### Crystals that contain carbon: computed mean nearest-neighbour distance and density

For 16 crystals that contain carbon, the mean nearest-neighbour distance and density were calculated with PBEsol using Quantum ESPRESSO 7.5, and the results are collected in the following table. Unlike the other columns, the mean atomic mass is not calculated but follows directly from the formula.

```
crystal,structure,mean nearest-neighbour distance (Å),density (g/cm³),mean atomic mass (u)
Hf3Al2W3C4,P3m1,2.272,12.439,99
Cs4AgRhC4,P-3m1,2.226,4.568,79
TaNbC2,C2/m,2.209,11.275,74
TaVCN,R3m,2.098,10.922,64
Hf2Ti2C3N,R-3m,2.200,9.540,63
NbSnC2,P-4m2,2.115,6.441,59
Ta2Al3C4,P6_3/mmc,2.048,8.195,55
Ti6AlInC2,Fm-3m,2.258,5.187,45
MoSiC2,P-4m2,1.934,5.300,37
Ti7C3N4,I4mm,2.109,5.311,31
Si4SnC5,R3m,1.901,4.238,29
NbSi3C4,P3m1,1.915,4.167,28
SiP2C,P2/m,1.904,3.146,26
Si6GeC5,C2,1.841,3.491,25
Si3C,C2/m,1.945,2.742,24
CO2,P4_12_12,1.372,3.226,15
```

- The mean nearest-neighbour distance spans from 1.372 Å for CO2 up to 2.272 Å for Hf3Al2W3C4.
- Where the mean nearest-neighbour distance is larger, the mean atomic mass is mostly higher too.
- Ti6AlInC2 and TaVCN run against this tendency: the mean nearest-neighbour distance of Ti6AlInC2 is larger (2.258 Å against 2.098 Å), yet its mean atomic mass is lower (45 u against 64 u).
- For Hf3Al2W3C4, the mean nearest-neighbour distance is 2.272 Å and the mean atomic mass is 99 u. For Ti6AlInC2, the mean nearest-neighbour distance is nearly the same at 2.258 Å, while the mean atomic mass is clearly different at 45 u.